## Table of work function and density of states near the Fermi level for films that contain copper

The following table holds calculated values of the work function and density of states near the Fermi level for 6 films that contain copper. The calculations were done with PBE+D3 in CP2K 2026.2. The calculations were done on structures that had previously been relaxed with PBEsol.

\begin{tabular}{lrrrr}
\hline
crystal & crystal structure & film & work function (eV) & DOS within 0.2 eV of the Fermi level (states/eV per atom) \\
\hline
Cu3Au(111) & – & 11 Å, Cu at the surface & 5.0 & 0.36 \\
Mg3Zn2CuO6(10-10) & – & 10 Å, Cu at the surface & 5.9 & 0.42 \\
CuAu3Sn4(100) & C2/m & 10.8 Å & 4.6 & 0.46 \\
LaCuSb2(100) & P4/nmm & 6.5 Å & 4.0 & 0.46 \\
Al2Cu(010) & Cmcm & 5.8 Å & 4.4 & 0.48 \\
CuS2(001) & Pa-3 & 5.7 Å & 5.2 & 0.83 \\
\hline
\end{tabular}

The work function ranges from 4.0 eV for LaCuSb2(100) to 5.9 eV for Mg3Zn2CuO6(10-10). No clear tendency is found when the density of states near the Fermi level is compared with the work function in this set.